## Crystals of space group I4/mmm and their formation energy, minimum optical phonon frequency and maximum zone-centre phonon frequency without LO shift

The formation energy, minimum optical phonon frequency and maximum zone-centre phonon frequency without LO shift of 11 crystals of space group I4/mmm follow. They were calculated with UPET, using PET-OMat-S.

<table>
<tr><th>crystal</th><th>formation energy (eV/atom)</th><th>min. optical phonon at Γ (cm⁻¹)</th><th>max. phonon at Γ, no LO shift (cm⁻¹)</th></tr>
<tr><td>Hf2VRu2N5</td><td>-0.73</td><td>-183.36</td><td>622</td></tr>
<tr><td>MoSi2</td><td>-0.49</td><td>268.24</td><td>423</td></tr>
<tr><td>Al3Sn</td><td>0.13</td><td>78.77</td><td>222</td></tr>
<tr><td>YC2</td><td>-0.29</td><td>316.86</td><td>1639</td></tr>
<tr><td>HoFe2Sn2</td><td>-0.10</td><td>-30.98</td><td>222</td></tr>
<tr><td>YRu2Si2</td><td>-0.90</td><td>135.29</td><td>391</td></tr>
<tr><td>Au3Sn</td><td>-0.06</td><td>47.86</td><td>110</td></tr>
<tr><td>VAg8</td><td>0.14</td><td>81.31</td><td>172</td></tr>
<tr><td>Nb8Cr</td><td>0.04</td><td>99.53</td><td>203</td></tr>
<tr><td>Zr7HfN8</td><td>-1.82</td><td>120.31</td><td>475</td></tr>
<tr><td>ThPt2Ge2</td><td>-0.82</td><td>-53.18</td><td>249</td></tr>
</table>

There is a negative tendency. Where the maximum zone-centre phonon frequency without LO shift is higher, the formation energy is mostly lower. Not every pair fits. For YC2 the maximum zone-centre phonon frequency without LO shift is 1639 cm⁻¹ and the formation energy is -0.29 eV/atom. For YRu2Si2 they are 391 cm⁻¹ and -0.90 eV/atom. The formation energy of YC2 is higher, although its maximum zone-centre phonon frequency without LO shift is higher. Of the crystals listed, 3 contain tin. Mean formation energy: -0.01 eV/atom. Mean for the remainder: -0.61 eV/atom. Negative values in the table are imaginary frequencies. Where one appears, the structure is not stable as given.